The table below lists 16 crystals that contain niobium together with their density, volume per atom and formation energy, all of which were calculated with vdW-DF-C09 in SIESTA 5.4.2.

| crystal | structure | density (g/cm³) | volume per atom (Å³) | formation energy (eV/atom) |
|---|---|---|---|---|
| Nb2MoB6 | R-3m | 7.1 | 9.0 | -0.658 |
| NbVNi6 | C2/m | 9.0 | 11.4 | -0.294 |
| NbVC | P3m1 | 7.0 | 12.3 | -0.509 |
| KNb2BiO6 | I-42m | 6.8 | 13.0 | -2.420 |
| Ca3NbVO8 | Cm | 3.7 | 13.6 | -3.118 |
| ZrNbPb2O6 | P4mm | 8.3 | 13.8 | -2.489 |
| NbSO | Cmmm | 5.1 | 15.3 | -1.997 |
| NbW2 | Fmmm | 15.6 | 16.3 | -0.063 |
| ScNbP2Cl2 | Pm | 4.1 | 18.3 | -1.235 |
| Nb3In | Pm-3n | 8.9 | 18.3 | 0.027 |
| TaNbP2 | P3m1 | 7.4 | 18.9 | -0.120 |
| TaNbW2Se8 | P-6m2 | 8.5 | 20.8 | -0.701 |
| NbInP2Cl2 | P2/m | 4.4 | 21.4 | -0.452 |
| Nb2TeSe2S | P3m1 | 6.2 | 22.4 | -0.860 |
| ScNbP2Br2 | Pm | 4.4 | 22.8 | -1.063 |
| TaNbW2Te8 | P-6m2 | 9.0 | 25.5 | -0.182 |

TaNbW2Te8 stands out with a volume per atom of 25.5 Å³, the largest in the table, while the volume per atom of Nb2MoB6, at 9.0 Å³, is the smallest. Knowing the volume per atom of a crystal in this table tells us little about its formation energy, since the two are not related in any evident way.